The table lists outward shift of the neighbours and maximum atomic spin moment for 10 cobalt vacancies in crystals that contain oxygen, calculated with PBEsol in VASP.

```
crystal	crystal structure	defect	mean outward shift of neighbours (Å)	max. spin moment of an atom (μB)
Co3O4	Fd-3m	Co vacancy (4-fold site), cell of 27 atoms	0.08	2.41
Na2AlCoO4	C2/m	Co vacancy, cell of 31 atoms	0.22	0.79
Fe3Co3O8	R-3m	Co vacancy (6-fold site), cell of 27 atoms	0.19	2.30
LiCo3O6	C2/m	Co vacancy (site 1 of 2), cell of 29 atoms	0.13	0.83
NaCoO2	R-3m	Co vacancy, cell of 27 atoms	0.21	0.36
LiCoO2	R-3m	Co vacancy, cell of 27 atoms	0.18	0.36
Li2NbCo3O8	R-3m	Co vacancy, cell of 27 atoms	0.16	0.55
CoO	R-3m	Co vacancy, cell of 27 atoms	0.12	2.31
NaYCo4O8	F-43m	Co vacancy, cell of 27 atoms	0.29	0.52
Al2CoO4	spinel	Co vacancy, cell of 27 atoms	0.06	2.80
```

The largest outward shift of the neighbours belongs to the Co vacancy in NaYCo4O8 (0.29 Å), the smallest to the Co vacancy in Al2CoO4 (0.06 Å). As a rule, where the outward shift of the neighbours is larger, the maximum atomic spin moment is smaller. Not every pair follows the rule. The outward shift of the neighbours of the Co vacancy in Na2AlCoO4 is larger than that of the Co vacancy in LiCoO2, 0.22 Å against 0.18 Å, yet its maximum atomic spin moment, 0.79 μB, is larger than that of the Co vacancy in LiCoO2, 0.36 μB. Splitting the table gives a mean outward shift of the neighbours of 0.24 Å for the 3 crystals that contain sodium and 0.13 Å for the rest.